## Calculated effective hole mass and band gap of crystals that contain magnesium

The following table holds calculated values of the effective hole mass and band gap for 12 crystals that contain magnesium. The calculations were done with PBEsol in VASP 6.6.1. All structures used here had first been relaxed with PBE.

```
crystal              hole mass (mₑ)  band gap (eV)
Mg4ZnO5 (R-3m)                  1.2           3.14
MgZnO2 (P3m1)                   0.9           1.31
Mg2SO4 (P2/c)                   0.6           1.03
Mg2GeSnO6 (R3)                  1.9           2.90
Mg2Zn3CdSe5S (P3m1)             0.4           1.00
MgZnSe2 (R3m)                   0.3           1.43
MgZnCdTe3 (P3m1)                0.2           0.89
MgZnSi2O6 (R3)                  2.4           4.21
MgZn5Sn2Te8 (P3m1)              0.5           0.59
Mg2ZnCd3Se5S (P3m1)             0.3           0.80
MgZn3Cd2O6 (Cm)                 0.3           0.47
Mg4ZnO5 (I4/mmm)                0.8           2.51
```

Where the band gap is larger, the effective hole mass is mostly larger too. This does not hold for MgZnSe2 and MgZn5Sn2Te8. The band gap of MgZnSe2 is larger (1.43 eV against 0.59 eV), but its effective hole mass is smaller, at 0.3 mₑ against 0.5 mₑ. A further exception is found for MgZnCdTe3 and MgZn3Cd2O6: MgZnCdTe3 has the larger band gap (0.89 eV against 0.47 eV), yet its effective hole mass is smaller than that of MgZn3Cd2O6 (0.2 mₑ against 0.3 mₑ).